Computed Debye temperature, lattice parameter a and longitudinal speed of sound for crystals with the fcc structure

This entry gives the calculated Debye temperature, lattice parameter a and longitudinal speed of sound for 13 crystals with the fcc structure, obtained with SevenNet-0 in SevenNet 0.13.0.

| crystal | elastic Debye temperature (K) | a (Å) | longitudinal speed of sound (km/s) |
|---|---|---|---|
| Au | 86.0 | 4.1713 | 2.840 |
| Ag | 162.3 | 4.1673 | 3.364 |
| Fe | 365.4 | 3.4943 | 3.526 |
| Pt | 203.7 | 3.9791 | 3.907 |
| Ir | 237.3 | 3.8781 | 4.291 |
| Pd | 266.1 | 3.9552 | 4.423 |
| Cu | 303.6 | 3.6126 | 4.649 |
| Co | 376.2 | 3.5223 | 4.698 |
| Ru | 148.2 | 3.8208 | 4.914 |
| Rh | 317.3 | 3.8491 | 5.298 |
| Mn | 351.5 | 3.5083 | 6.085 |
| Ni | 459.1 | 3.5046 | 6.095 |
| Al | 377.2 | 4.0378 | 6.366 |

In most pairs of crystals, the one with the higher longitudinal speed of sound also has the higher Debye temperature. One exception involves Ru and Fe. The longitudinal speed of sound of Ru (4.914 km/s) exceeds that of Fe (3.526 km/s), while its Debye temperature (148.2 K) is lower than that of Fe (365.4 K). No crystal here exceeds Ni in Debye temperature (459.1 K), and none falls below Au (86.0 K).